**Calculated lattice parameter b, lattice parameter a and density for a set of crystals of space group Pm**

The lattice parameter b, lattice parameter a and density shown below for 11 crystals of space group Pm were calculated with r2SCAN+D4, with every run done in VASP.

\begin{tabular}{lrrr}
\hline
crystal & b (Å) & a (Å) & density (g/cm³) \\
\hline
Bi3SbTe6 & 4.3692 & 7.5765 & 7.23 \\
BiSb3Te6 & 4.3120 & 7.4817 & 6.61 \\
Bi4Se3SCl4 & 4.0043 & 7.2382 & 6.20 \\
MgCdHg2Te3S & 4.5131 & 6.2830 & 6.20 \\
Bi4SeS3Cl4 & 3.9964 & 7.6937 & 5.98 \\
Sb4Te2Se3S & 4.0906 & 7.0912 & 5.87 \\
Sb2TeSeS & 4.0709 & 7.0518 & 5.70 \\
Zn3CdTe2Se2 & 4.2095 & 5.9468 & 5.61 \\
MgZn2GaInO6 & 3.2998 & 5.7247 & 5.57 \\
GaInTeSe & 4.0351 & 7.0246 & 5.39 \\
AlGaIn2Te2Se2 & 4.0344 & 7.0125 & 5.06 \\
\hline
\end{tabular}

The largest lattice parameter a in the table, 7.6937 Å, is found for Bi4SeS3Cl4. At the other end, MgZn2GaInO6 has the smallest lattice parameter a, 5.7247 Å. There is a general trend for the lattice parameter a and the density to rise together, although it does not hold for every crystal. Sb2TeSeS goes against the trend when set beside MgCdHg2Te3S. Its lattice parameter a is larger, 7.0518 Å against 6.2830 Å, while its density is lower, 5.70 g/cm³ against 6.20 g/cm³. Whether all of these crystals can be made is not something calculations of this kind can answer. Some of them exist only on paper.